## Density and maximum zone-centre phonon frequency without LO shift of crystals that contain hafnium

Calculations with MACE-MPA-0 in MACE gave the density and maximum zone-centre phonon frequency without LO shift of 7 crystals that contain hafnium shown in the table.

| crystal | structure | density (g/cm³) | max. phonon at Γ, no LO shift (cm⁻¹) |
|---|---|---|---|
| HfTiN2O | Cm | 8.11 | 723.1 |
| BaSrHf2O6 | Imm2 | 7.80 | 768.1 |
| KLaHf2O6 | P4/mmm | 7.47 | 768.9 |
| Hf4Al3C6 | P6_3/mmc | 9.17 | 774.1 |
| Sr2HfTiO6 | Pmm2 | 6.17 | 775.6 |
| KLaZrHfO6 | F-43m | 6.33 | 830.8 |
| Hf2GeO6 | C222 | 4.37 | 893.9 |

Of all entries, Hf2GeO6 has the highest maximum zone-centre phonon frequency without LO shift, at 893.9 cm⁻¹, and HfTiN2O the lowest, at 723.1 cm⁻¹. Density and maximum zone-centre phonon frequency without LO shift tend to move in opposite directions across the table. Hf4Al3C6 and BaSrHf2O6 do not follow this tendency. The density of Hf4Al3C6 is higher (9.17 g/cm³ vs. 7.80 g/cm³), yet its maximum zone-centre phonon frequency without LO shift is higher than that of BaSrHf2O6 (774.1 cm⁻¹ vs. 768.1 cm⁻¹).